This entry records the formation energy, mean nearest-neighbour distance, minimum direct gap and density of 11 crystals that contain caesium. The values came from PBEsol calculations run in CP2K 2026.2.

```json
[
  {"crystal": "CsZnF3 (cubic perovskite)", "formation energy (eV/atom)": -2.4771, "mean nearest-neighbour distance (Å)": 2.29, "minimum direct gap (eV)": 4.122, "density (g/cm³)": 5.632},
  {"crystal": "CsReO4 (I4_1/amd)", "formation energy (eV/atom)": -1.9734, "mean nearest-neighbour distance (Å)": 1.96, "minimum direct gap (eV)": 4.456, "density (g/cm³)": 4.944},
  {"crystal": "Cs4TaGaCl12 (R-3m)", "formation energy (eV/atom)": -1.7656, "mean nearest-neighbour distance (Å)": 2.60, "minimum direct gap (eV)": 1.062, "density (g/cm³)": 3.662},
  {"crystal": "CsRbAl2Cl6 (F-43m)", "formation energy (eV/atom)": -1.5738, "mean nearest-neighbour distance (Å)": 2.66, "minimum direct gap (eV)": 2.168, "density (g/cm³)": 2.914},
  {"crystal": "CsNaI2 (P-3m1)", "formation energy (eV/atom)": -1.5297, "mean nearest-neighbour distance (Å)": 3.43, "minimum direct gap (eV)": 3.262, "density (g/cm³)": 3.863},
  {"crystal": "CsPbBr3 (Pnma)", "formation energy (eV/atom)": -1.4825, "mean nearest-neighbour distance (Å)": 3.13, "minimum direct gap (eV)": 2.783, "density (g/cm³)": 5.085},
  {"crystal": "CsLiI2 (P-3m1)", "formation energy (eV/atom)": -1.4800, "mean nearest-neighbour distance (Å)": 3.27, "minimum direct gap (eV)": 3.220, "density (g/cm³)": 4.166},
  {"crystal": "Cs2SnPbI6 (P4/mmm)", "formation energy (eV/atom)": -1.1798, "mean nearest-neighbour distance (Å)": 3.39, "minimum direct gap (eV)": 0.605, "density (g/cm³)": 4.534},
  {"crystal": "Cs2O (Pnnm)", "formation energy (eV/atom)": -0.9642, "mean nearest-neighbour distance (Å)": 2.83, "minimum direct gap (eV)": 1.121, "density (g/cm³)": 4.717},
  {"crystal": "Cs2O (Pnma)", "formation energy (eV/atom)": -0.9575, "mean nearest-neighbour distance (Å)": 2.74, "minimum direct gap (eV)": 1.489, "density (g/cm³)": 4.995},
  {"crystal": "Cs4CdAsP (R3m)", "formation energy (eV/atom)": -0.3594, "mean nearest-neighbour distance (Å)": 3.13, "minimum direct gap (eV)": 0.938, "density (g/cm³)": 3.813}
]
```

The table showed a tendency for the formation energy to be lower in crystals whose minimum direct gap was larger. Against this tendency, the formation energy of CsLiI2 (-1.4800 eV/atom) was higher than that of Cs4TaGaCl12 (-1.7656 eV/atom), even though CsLiI2 had the larger minimum direct gap (3.220 eV against 1.062 eV). The largest minimum direct gap in the table was found for CsReO4, at 4.456 eV. The smallest minimum direct gap was that of Cs2SnPbI6, at 0.605 eV.